A comparison of density and minimum optical phonon frequency in crystals that contain tantalum

This section looks at 18 crystals that contain tantalum. For each of them, the density and minimum optical phonon frequency were calculated with PBE, using GPAW.

| crystal | structure | density (g/cm³) | min. optical phonon at Γ (cm⁻¹) |
|---|---|---|---|
| Cs2TaNbS6 | Fm-3m | 5.1 | -145 |
| Sr2Ta2O7 | Fd-3m | 7.0 | 53 |
| TaSe4 | P4/mcc | 7.1 | 90 |
| ScTaS2 | P-3m1 | 7.4 | 173 |
| Ba2Ta2O7 | Fd-3m | 7.5 | -61 |
| TaTe4 | P4/mcc | 7.6 | 63 |
| Ta2VSi6 | C222 | 7.6 | 116 |
| TaNb3P4 | Pmm2 | 7.6 | 85 |
| TaNbP2 | Cm | 8.7 | 131 |
| Ta3Si4Ge2 | C222 | 9.7 | 93 |
| TaNbSb2 | Imm2 | 10.1 | 101 |
| TaAl | P4/mmm | 10.2 | 211 |
| Ta2Ga3 | P4/m | 11.4 | 87 |
| TaNbN2 | Imm2 | 11.5 | 190 |
| TaAlRu2 | Heusler | 11.5 | 169 |
| TaC | P6_3/mmc | 12.1 | 171 |
| TaCr | Cmmm | 12.8 | 203 |
| TaNbW2 | Pmmm | 15.7 | 139 |

Looking at the minimum optical phonon frequency, the two ends of the range are TaAl with 211 cm⁻¹ and Cs2TaNbS6 with -145 cm⁻¹. Crystals with a higher density mostly have a higher minimum optical phonon frequency as well, although this is a tendency and not a strict rule. Ta2Ga3 and ScTaS2 go against this tendency. Ta2Ga3 has the higher density of the two (11.4 g/cm³ against 7.4 g/cm³), but its minimum optical phonon frequency (87 cm⁻¹) is lower than that of ScTaS2 (173 cm⁻¹).

The table uses negative numbers to mark imaginary phonon frequencies. When such a frequency appears, the structure cannot be stable in this form.